Data on films that contain nitrogen: maximum atomic spin moment, mean nearest-neighbour distance and work function

This table collects the calculated maximum atomic spin moment, mean nearest-neighbour distance and work function of 7 films that contain nitrogen. All values come from PBEsol calculations carried out in the unnamed plane-wave code.

| crystal | crystal structure | film | max. spin moment of an atom (μB) | mean nearest-neighbour distance (Å) | work function (eV) |
|---|---|---|---|---|---|
| Ti3Cr2N5(100) | C2/m | 4.3 Å | 0.8 | 1.878 | 3.82 |
| ZrCrCN(11-20) | P3m1 | 6.0 Å | 0.5 | 1.905 | 3.09 |
| Ti3CrCN3(010) | Cm | 7.5 Å | 1.5 | 1.970 | 3.70 |
| ZrTi3CrN5(110) | I4mm | 8.6 Å | 2.4 | 2.018 | 2.91 |
| Ti2CrN3(010) | Immm | 8.3 Å | 2.2 | 2.022 | 3.42 |
| Sr3MnN3(0001) | P6_3/m | 13.0 Å | 1.0 | 2.091 | 2.61 |
| CeYAsN(11-20) | – | 8 Å, Y at the surface | 0.5 | 2.376 | 3.06 |

The work function ranges from 2.61 eV for Sr3MnN3(0001) to 3.82 eV for Ti3Cr2N5(100). Where the work function is larger, the mean nearest-neighbour distance is generally smaller. One departure from the tendency involves Ti3CrCN3(010) and ZrCrCN(11-20). Although Ti3CrCN3(010) has the larger work function of the two, at 3.70 eV against 3.09 eV, its mean nearest-neighbour distance of 1.970 Å is larger than the 1.905 Å of ZrCrCN(11-20). A nearly identical work function need not mean a similar mean nearest-neighbour distance, as ZrCrCN(11-20) (3.09 eV, 1.905 Å) and CeYAsN(11-20) (3.06 eV, 2.376 Å) show. Averaged over the 4 crystals that contain titanium, the work function is 3.46 eV. For the others the mean is 2.92 eV.